The following table collects calculated density and volume per atom for 7 crystals of space group Pmmm. We obtain them with PBEsol in VASP. The calculations do not produce the mean atomic mass. It follows from the formula.

\begin{tabular}{lrrr}
\hline
crystal & density (g/cm³) & mean atomic mass (u) & volume per atom (Å³) \\
\hline
TiCrCN & 5.74 & 31.47 & 9.1 \\
CaMnO2 & 4.36 & 31.75 & 12.1 \\
ZrNbO4 & 5.61 & 41.35 & 12.2 \\
Ti2ZnSi & 5.47 & 47.30 & 14.4 \\
CoPd3Si8 & 5.61 & 50.24 & 14.9 \\
NbWMo2Ge8 & 9.60 & 87.47 & 15.1 \\
HfSn3S8 & 4.91 & 65.92 & 22.3 \\
\hline
\end{tabular}

The mean atomic mass and the volume per atom tend to rise together: a higher mean atomic mass usually comes with a larger volume per atom. NbWMo2Ge8 runs against this tendency: its mean atomic mass is higher than that of HfSn3S8 (87.47 u against 65.92 u), yet its volume per atom is smaller (15.1 Å³ against 22.3 Å³).